Maximum gap near the Fermi level, distance to the site's neighbours and change in volume per atom of point defects in crystals that contain aluminium

Each row gives maximum gap near the Fermi level, distance to the site's neighbours and change in volume per atom for one of 11 point defects in crystals that contain aluminium. The numbers were calculated with PBE, using the unnamed code.

```
crystal      crystal structure                      defect  max. gap near the Fermi level (eV)  mean distance to neighbours (Å)  change in volume (%)
AlN                   wurtzite  In-doped, cell of 48 atoms                                3.64                            2.121                   1.8
Al2Ga4As3P3                 Cm   C-doped, cell of 36 atoms                                0.89                            2.047                  -2.8
AlGaInN3                    Cm  Pb-doped, cell of 24 atoms                                0.53                            2.235                   2.0
Al2InN3                 Cmc2_1   C-doped, cell of 36 atoms                                1.49                            1.982                   1.0
TaNbAl2N4O2                 P1                     12.5% C                                1.35                            1.985                   1.9
AlInP2                    P3m1  Mg-doped, cell of 32 atoms                                1.32                            2.529                   0.8
Al4SbAs2P                P-42m  Ge-doped, cell of 32 atoms                                0.51                            2.494                   1.0
Al3In2As5                   C2  Sn-doped, cell of 30 atoms                                0.49                            2.704                   2.7
GaAlP2                     R3m  As-doped, cell of 28 atoms                                0.71                            2.442                   0.9
MnAl2O4                 spinel  Zn-doped, cell of 28 atoms                                2.16                            2.118                   0.7
ZnAl2Se4                   I-4                      25% Ge                                0.76                            2.569                   2.6
```

The largest distance to the site's neighbours in the table belongs to Sn-doped Al3In2As5, at 2.704 Å. The smallest belongs to C-doped Al2InN3, at 1.982 Å. In this table, the maximum gap near the Fermi level tends to drop as the distance to the site's neighbours rises. The tendency does not hold for In-doped AlN compared with TaNbAl2N4O2 with 12.5% C. In-doped AlN has the larger distance to the site's neighbours, 2.121 Å against 1.985 Å. Its maximum gap near the Fermi level of 3.64 eV is still larger than the 1.35 eV of TaNbAl2N4O2 with 12.5% C. The tendency also fails for Mg-doped AlInP2 and Pb-doped AlGaInN3. Mg-doped AlInP2 has a larger distance to the site's neighbours than Pb-doped AlGaInN3 (2.529 Å vs. 2.235 Å). Its maximum gap near the Fermi level, however, is larger than that of Pb-doped AlGaInN3 (1.32 eV vs. 0.53 eV). The distance to the site's neighbours of In-doped AlN (2.121 Å) is close to that of Zn-doped MnAl2O4 (2.118 Å). The maximum gap near the Fermi level, however, is 3.64 eV for In-doped AlN and 2.16 eV for Zn-doped MnAl2O4.